## Surface energy and mean nearest-neighbour distance for films with (10-10) faces

I calculated the surface energy and mean nearest-neighbour distance of 8 films with (10-10) faces with LDA, using VASP, and put the results in the table below.

```
crystal           crystal structure    film  surface energy (J/m²)  mean nearest-neighbour distance (Å)
MgTe(10-10)                wurtzite   4.0 Å                   0.35                               2.6953
PdSb(10-10)               NiAs type   7.0 Å                   0.98                               2.6495
CuPtSn2(10-10)                P-3m1  14.2 Å                   1.12                               2.6068
AlP(10-10)                 wurtzite   6.6 Å                   0.93                               2.2925
YSc2N3(10-10)                 P-3m1  11.2 Å                   3.34                               2.1191
MoN(10-10)                NiAs type   7.5 Å                   1.87                               2.0972
TaVC2(10-10)                   R-3m   4.4 Å                   4.12                               2.0058
Al2GaInO6(10-10)              P-3m1   8.2 Å                   1.33                               1.8690
```

I get the largest mean nearest-neighbour distance for MgTe(10-10), 2.6953 Å, and the smallest mean nearest-neighbour distance for Al2GaInO6(10-10), 1.8690 Å. I see a tendency for a higher surface energy to come with a smaller mean nearest-neighbour distance, with a few entries that don't follow it. It doesn't hold for every pair. For YSc2N3(10-10) I get a surface energy of 3.34 J/m² and a mean nearest-neighbour distance of 2.1191 Å, for Al2GaInO6(10-10) a surface energy of 1.33 J/m² and a mean nearest-neighbour distance of 1.8690 Å, so YSc2N3(10-10) has the higher surface energy but its mean nearest-neighbour distance is larger.